**Calculated effective electron mass and shear modulus of crystals of space group Immm**

VASP 6.6.1 was used with r2SCAN to calculate the effective electron mass and shear modulus of the 7 crystals of space group Immm tabulated below.

```
crystal    electron mass (mₑ)  shear modulus (GPa)
Y2Se3                   0.436                   26
Sc2AlN3                 0.344                  163
Sc4InN5                 0.340                  149
Si2GeSnO8               0.332                  154
AlGa2N3                 0.300                  181
Sr3As2                  0.190                   12
AlIn2N3                 0.156                  124
```

No consistent link between shear modulus and effective electron mass is apparent in these data. Of the crystals listed, AlIn2N3 has the smallest effective electron mass (0.156 mₑ) and Y2Se3 the largest (0.436 mₑ).